**Crystals of space group R3: band gaps**

For 8 crystals of space group R3, we calculated the band gaps with HSE06@PBE, using GPAW 26.7.0. The results are collected in the table below. The relaxation of the structures was carried out with LDA, before the calculations reported here. Keep in mind that the mean atomic mass comes from the formula alone, not from the calculations.

| crystal | band gap (eV) | mean atomic mass (u) |
|---|---|---|
| MgHf2ZnO6 | 6.6 | 54 |
| Hf3Si3N8 | 4.1 | 52 |
| Al5InN6 | 4.3 | 28 |
| Zr3Si3N8 | 3.9 | 34 |
| Ag2SiTeO6 | 2.2 | 47 |
| Mg2SiGeO6 | 6.9 | 25 |
| LuAl2GaO6 | 6.4 | 39 |
| KLiTaNbO6 | 4.7 | 42 |

Mg2SiGeO6 has the largest band gap in the table, 6.9 eV, and Ag2SiTeO6 the smallest, 2.2 eV. Sorting by the mean atomic mass does not put the band gap in any recognisable order here.